Results for films that contain indium: surface energy and electron affinity

For 13 films that contain indium, I calculated the surface energy and electron affinity with PBEsol, using VASP 6.6.1. The values are collected below.

```
crystal          crystal structure    film  surface energy (J/m²)  electron affinity (eV)
AlInCO(11-20)                 P3m1   8.7 Å                  0.345                    4.71
InCuSe2(110)                 I-42d  10.2 Å                  0.411                    4.48
NaInTe2(101)                I4/mcm  10.8 Å                  0.417                    4.05
InAlSb2(11-20)                 R3m   6.7 Å                  0.540                    4.74
In5As3P2(11-20)                R3m   8.5 Å                  0.572                    4.03
In3AsP2(11-20)                P3m1  10.5 Å                  0.622                    4.15
GaInAsP(010)                    Cm   8.1 Å                  0.637                    4.04
AlInP2(100)                 Pmn2_1   4.0 Å                  0.642                    3.78
InCuO2(11-20)                 P3m1   6.9 Å                  0.660                    4.69
CaAlInO4(11-20)                R3m   8.5 Å                  0.702                    3.00
LaInO3(100)                   Pnma   5.9 Å                  1.034                    3.17
Sc3InN4(110)                P4/mmm  11.3 Å                  1.165                    3.15
Al2GaInN4(100)                 I-4   4.6 Å                  2.276                    3.55
```

On the whole, the surface energy runs against the electron affinity: where the electron affinity is larger, the surface energy is usually lower. Compare InCuO2(11-20) with In5As3P2(11-20). The electron affinity is 4.69 eV for InCuO2(11-20) and 4.03 eV for In5As3P2(11-20), so it is larger for InCuO2(11-20), yet the surface energy of InCuO2(11-20), 0.660 J/m², is higher than the 0.572 J/m² of In5As3P2(11-20). Of the crystals listed, InAlSb2(11-20) has the largest electron affinity, at 4.74 eV, while CaAlInO4(11-20) has the smallest, at 3.00 eV.